**A survey of crystals that contain scandium by calculated density and volume per atom**

For 11 crystals that contain scandium, the density and volume per atom listed here were calculated with MACE-MPA-0, using MACE. Only the mean atomic mass was not calculated, since it follows directly from the formula.

```json
[
  {"crystal": "Ba2ScAl3O8 (P3)", "mean atomic mass (u)": 38, "density (g/cm³)": 3.8, "volume per atom (Å³)": 16.367},
  {"crystal": "ScNbB4 (Pmmm)", "mean atomic mass (u)": 30, "density (g/cm³)": 5.2, "volume per atom (Å³)": 9.637},
  {"crystal": "ScMn2Sb2 (P-3m1)", "mean atomic mass (u)": 80, "density (g/cm³)": 6.0, "volume per atom (Å³)": 22.098},
  {"crystal": "Sc2CO (P-6m2)", "mean atomic mass (u)": 29, "density (g/cm³)": 3.6, "volume per atom (Å³)": 13.781},
  {"crystal": "Sc4Ga2Ge3O15 (Cc)", "mean atomic mass (u)": 32, "density (g/cm³)": 4.3, "volume per atom (Å³)": 12.545},
  {"crystal": "ScInSiGeO7 (P1)", "mean atomic mass (u)": 34, "density (g/cm³)": 4.4, "volume per atom (Å³)": 12.676},
  {"crystal": "Sc2InN3 (Pmmm)", "mean atomic mass (u)": 41, "density (g/cm³)": 5.7, "volume per atom (Å³)": 11.961},
  {"crystal": "ScAl5In2N8 (P2/m)", "mean atomic mass (u)": 33, "density (g/cm³)": 5.4, "volume per atom (Å³)": 10.017},
  {"crystal": "ScMn6Ge6 (P6/mmm)", "mean atomic mass (u)": 62, "density (g/cm³)": 7.3, "volume per atom (Å³)": 14.193},
  {"crystal": "LaY2ScO6 (R3)", "mean atomic mass (u)": 46, "density (g/cm³)": 5.2, "volume per atom (Å³)": 14.618},
  {"crystal": "ScPtSn2 (P4/mmm)", "mean atomic mass (u)": 119, "density (g/cm³)": 9.7, "volume per atom (Å³)": 20.497}
]
```

Between Sc2CO and ScPtSn2 lies the full spread in density, from 3.6 g/cm³ to 9.7 g/cm³. Crystals with a higher mean atomic mass mostly have a higher density as well. For Ba2ScAl3O8, the mean atomic mass of 38 u exceeds the 30 u of ScNbB4, yet its density is lower, 3.8 g/cm³ against 5.2 g/cm³, contrary to the trend. Density is mean atomic mass over volume per atom, so Ba2ScAl3O8, whose atoms occupy 16.367 Å³ against 9.637 Å³, is less dense than ScNbB4 even though its atoms are heavier. Averaged over the 5 crystals that contain oxygen, the density comes to 4.3 g/cm³, while the others average 6.5 g/cm³.